## Table of outward shift of the neighbours and defect formation energy for point defects in crystals that contain molybdenum

For each of 10 point defects in crystals that contain molybdenum, the table gives outward shift of the neighbours and defect formation energy. The values come from calculations with PET-OMAD-S, carried out in UPET.

<table>
<tr><th>crystal</th><th>crystal structure</th><th>defect</th><th>mean outward shift of neighbours (Å)</th><th>defect formation energy (eV)</th></tr>
<tr><td>MoSi3C4</td><td>P3m1</td><td>C vacancy (site 1 of 4), cell of 31 atoms</td><td>-0.14</td><td>0.6</td></tr>
<tr><td>AlCoMo2</td><td>F-43m</td><td>Mo vacancy (next to 4 Co and 4 Mo), cell of 31 atoms</td><td>-0.05</td><td>1.9</td></tr>
<tr><td>WMo2Si6</td><td>C222</td><td>Si vacancy (next to 2 Mo, 5 Si and 3 W), cell of 35 atoms</td><td>-0.04</td><td>1.0</td></tr>
<tr><td>W2MoSi3Ge3</td><td>Cm</td><td>Ge vacancy (next to 2 Ge, 2 Mo, 3 Si and 3 W), cell of 26 atoms</td><td>-0.04</td><td>1.6</td></tr>
<tr><td>AlGaMo6</td><td>Pm-3</td><td>Ga vacancy, cell of 31 atoms</td><td>-0.03</td><td>3.9</td></tr>
<tr><td>WMo</td><td>P4/mmm</td><td>Mo vacancy, +0.75% biaxial strain in the (001) plane, cell of 31 atoms</td><td>-0.03</td><td>3.5</td></tr>
<tr><td>Al5Mo</td><td>R-3c</td><td>Mo-on-Al antisite (next to 10 Al and 2 Mo), cell of 48 atoms</td><td>-0.02</td><td>2.0</td></tr>
<tr><td>Ta4WMo5</td><td>P4/mmm</td><td>Mo vacancy (site 1 of 3), cell of 39 atoms</td><td>-0.01</td><td>2.8</td></tr>
<tr><td>TaNbMo2C2</td><td>P3m1</td><td>Mo vacancy (site 2 of 2), cell of 23 atoms</td><td>0.01</td><td>4.0</td></tr>
<tr><td>MoSi4C5</td><td>R3m</td><td>C vacancy (site 4 of 5), cell of 39 atoms</td><td>0.09</td><td>2.9</td></tr>
</table>

The C vacancy in MoSi3C4 has the smallest outward shift of the neighbours in the table, at -0.14 Å. The largest outward shift of the neighbours, 0.09 Å, is found for the C vacancy in MoSi4C5. Where the outward shift of the neighbours is larger, the defect formation energy is mostly higher as well. An exception is the Mo vacancy in Ta4WMo5: its outward shift of the neighbours is larger than that of the Ga vacancy in AlGaMo6 (-0.01 Å against -0.03 Å), but its defect formation energy is lower (2.8 eV against 3.9 eV).

The defects considered carry no charge. Atoms added or removed are exchanged with the pure elements.